For 11 crystals that contain indium, the volume per atom, maximum zone-centre phonon frequency without LO shift and formation energy were calculated with PET-OMat-S using UPET 0.3.1. The results are collected in the following table.

```
crystal      structure  volume per atom (Å³)  max. phonon at Γ, no LO shift (cm⁻¹)  formation energy (eV/atom)
Sc2Al3InN6          Cm                  10.3                                   719                     -1.1208
AlIn4As2N3         R3m                  19.3                                   672                     -0.0114
YAl2InN4         P-42m                  13.7                                   648                     -0.9595
Hf4In2CN         P-3m1                  17.4                                   611                     -0.8973
Sc3InN4          P-43m                  15.0                                   600                     -1.2434
In5BSbAs4P          Pm                  27.1                                   557                      0.0142
In5SbP4          I-4m2                  28.3                                   300                     -0.1808
NaInPI             R3m                  28.6                                   262                     -0.5542
La2Ga5In5Pt      I-4m2                  24.5                                   223                     -0.3909
In3SbTe5Se          Cm                  33.3                                   179                     -0.2557
InAu10Bi            C2                  19.3                                   134                     -0.0391
```

As a rule, the crystals whose maximum zone-centre phonon frequency without LO shift is higher are those whose volume per atom is smaller. The tendency is not without exceptions. One departure from the trend concerns In5SbP4 and InAu10Bi. With a maximum zone-centre phonon frequency without LO shift of 300 cm⁻¹, In5SbP4 lies above InAu10Bi at 134 cm⁻¹, but its volume per atom, 28.3 Å³, is larger than that of InAu10Bi, 19.3 Å³. The largest volume per atom in the table belongs to In3SbTe5Se (33.3 Å³), the smallest to Sc2Al3InN6 (10.3 Å³).